### Results for crystals of space group C2/m that contain oxygen: band gaps

Using FLEUR with LDA, we calculated the band gaps of 7 crystals of space group C2/m that contain oxygen. The table summarizes the values. Before these calculations, the structures were relaxed with PBE. Unlike the other columns, the mean atomic mass comes from the formula alone, not from the calculations.

```
crystal    band gap (eV)  mean atomic mass (u)
InAu7O4            0.283                129.80
In2O3              0.595                 55.53
Ga2O3              1.860                 37.49
AlCo2CuO4          0.000                 34.05
AlGaO3             3.016                 28.94
Mg5ZnO6            3.402                 23.57
Al2O3              4.368                 20.39
```

The band gap and the mean atomic mass mostly move in opposite directions. A crystal with a larger band gap usually has a lower mean atomic mass. Compare In2O3 and AlCo2CuO4: the band gap is larger for In2O3 (0.595 eV as opposed to 0.000 eV), yet the mean atomic mass of In2O3 is higher, at 55.53 u against 34.05 u. For Al2O3 4.368 eV, Ga2O3 1.860 eV, In2O3 0.595 eV, where a single element moves down its group, the band gap goes down at each step.